# The band gap and electron affinity of films that contain oxygen

Calculations with PBEsol+D3(BJ) in VASP supplied the band gap and electron affinity for the 9 films that contain oxygen listed here. Before these calculations, the structures were relaxed with a different method, PBEsol.

| crystal | crystal structure | film | band gap (eV) | electron affinity (eV) |
|---|---|---|---|---|
| SnO2(0001) | P3_121 | 12.5 Å | 1.5 | 5.79 |
| Mg3Zn2O5(001) | Immm | 22.5 Å | 1.4 | 2.95 |
| Ba2SnPbO6(100) | – | 9 Å, O at the surface | 0.5 | 5.46 |
| Ga2O3(100) | C2/m | 17.9 Å | 2.2 | 4.89 |
| LaBiTeO2(101) | – | 8 Å, La at the surface | 1.2 | 1.20 |
| InCu3O2(0001) | R-3m | 6.5 Å | 0.9 | 3.89 |
| Bi2TeO2(101) | – | 8 Å, Bi at the surface | 1.0 | 3.19 |
| SiO2(110) | C222_1 | 4.4 Å | 5.5 | 2.95 |
| Cu2O(111) | Pn-3m | 7.3 Å | 0.6 | 4.29 |

In this table, the band gap and the electron affinity show no clear relation to each other. The largest electron affinity in the table belongs to SnO2(0001) (5.79 eV), the smallest to LaBiTeO2(101) (1.20 eV).